I used GPAW with PBEsol to calculate the mean nearest-neighbour distance and effective electron mass of 9 crystals of space group Pmmm that contain oxygen, and the table lists the results.

| crystal | mean nearest-neighbour distance (Å) | electron mass (mₑ) |
|---|---|---|
| ZrHfSiSnO8 | 1.97 | 0.48 |
| BaSrZrHfO6 | 2.24 | 0.47 |
| HfSi2GeO8 | 1.85 | 0.43 |
| Si3GeO8 | 1.79 | 0.41 |
| TaSbO5 | 1.93 | 0.41 |
| Si2GeSnO8 | 1.83 | 0.29 |
| HfSiSn2O8 | 1.96 | 0.28 |
| SiGe2SnO8 | 1.87 | 0.25 |
| SrSiGePbO6 | 2.01 | 0.22 |

- The effective electron mass ranges from 0.22 mₑ for SrSiGePbO6 to 0.48 mₑ for ZrHfSiSnO8.
- The effective electron mass does not follow the mean nearest-neighbour distance in any evident way here.
- Crystals that contain hafnium, of which there are 4, average 0.41 mₑ in effective electron mass, while the others average 0.32 mₑ.